The table below lists the volume per atom, shear modulus and Debye temperature of 11 crystals that contain aluminium, all calculated with PET-OMAD-S in UPET.

```
crystal             volume per atom (Å³)  shear modulus (GPa)  elastic Debye temperature (K)
AlGa4Sb4As (Cm)                    27.39                 29.2                          258.7
HfTaAlC (P-3m1)                    15.16                101.6                          406.4
AlInSe3 (P6_3/mmc)                 24.01                 20.9                          232.0
TiNbAlC (P3m1)                     13.94                105.9                          607.9
AlIn2Sb3 (Imm2)                    32.59                 22.6                          215.0
Al3BN4 (P-43m)                      9.24                159.2                         1086.1
GaAlSb2 (Pmc2_1)                   28.82                 26.5                          251.4
Al2In3P4N (R3m)                    21.18                 35.2                          348.3
ScAl2InN4 (P3m1)                   12.60                 64.7                          546.9
GaAl3As4 (R3m)                     22.86                 36.3                          347.9
TiAlW2 (P4/mmm)                    15.39                 58.5                          298.1
```

If we order the crystals by shear modulus, the Debye temperature mostly increases along the list as well. A case that runs against it is TiAlW2, whose shear modulus of 58.5 GPa exceeds the 35.2 GPa of Al2In3P4N, while its Debye temperature of 298.1 K is lower than the value for Al2In3P4N, 348.3 K.

Of the crystals in the table, Al3BN4 has the highest Debye temperature, 1086.1 K, and AlIn2Sb3 the lowest, 215.0 K. Splitting the table helps: the 3 crystals that contain nitrogen average 660.4 K in Debye temperature, while the others average 327.2 K.